### Density, density of states near the Fermi level and lattice parameter a across a set of crystals of space group P3m1 that contain carbon

Calculated values of density, density of states near the Fermi level and lattice parameter a for 13 crystals of space group P3m1 that contain carbon are collected in the table. The calculations used LDA in GPAW 26.7.0. The mean atomic mass needs no calculation of the crystal, since the formula fixes it.

```
crystal	density (g/cm³)	DOS within 0.2 eV of the Fermi level (states/eV per atom)	mean atomic mass (u)	a (Å)
Sn5C	6.175	0.300	100.9	4.1883
Si2Ge5C	4.746	0.083	53.9	3.7553
Si7C	2.522	0.114	26.1	3.6131
Si3C	2.801	0.243	24.1	3.3503
Mo3Ge2Sn2C3	7.056	0.504	70.7	3.2885
Si3Ge2Sn2C3	5.335	0.208	50.3	3.2250
TaSiC2	8.104	0.519	58.3	3.1750
HfSi3Ge2C2	6.053	0.341	54.0	3.1279
TaSi3Ge2C2	6.293	0.221	54.3	3.0993
TaNbWC3	13.025	0.386	82.3	3.0979
HfWC	15.342	0.399	124.8	3.0743
WMoSiC	10.956	0.344	80.0	2.9429
NbW2C2N	13.517	0.214	83.1	2.8909
```

With 4.1883 Å, Sn5C has the largest lattice parameter a in the table, while NbW2C2N has the smallest, 2.8909 Å. On the whole, the crystals with a larger lattice parameter a are those with a lower density, with some exceptions.

Compare Sn5C with Si3C: Sn5C has the larger lattice parameter a, 4.1883 Å against 3.3503 Å, and still its density (6.175 g/cm³) is higher than that of Si3C (2.801 g/cm³). Mo3Ge2Sn2C3 and HfSi3Ge2C2 also go against the tendency. The lattice parameter a of Mo3Ge2Sn2C3 is larger, 3.2885 Å compared with 3.1279 Å, but the density of Mo3Ge2Sn2C3 is higher, 7.056 g/cm³ compared with 6.053 g/cm³. On average, the lattice parameter a is 3.0015 Å for the 4 crystals that contain tungsten and 3.4247 Å for the others. The lattice parameter a hardly separates TaSi3Ge2C2 (3.0993 Å) from HfWC (3.0743 Å). Their density, however, does: 6.293 g/cm³ for TaSi3Ge2C2 and 15.342 g/cm³ for HfWC.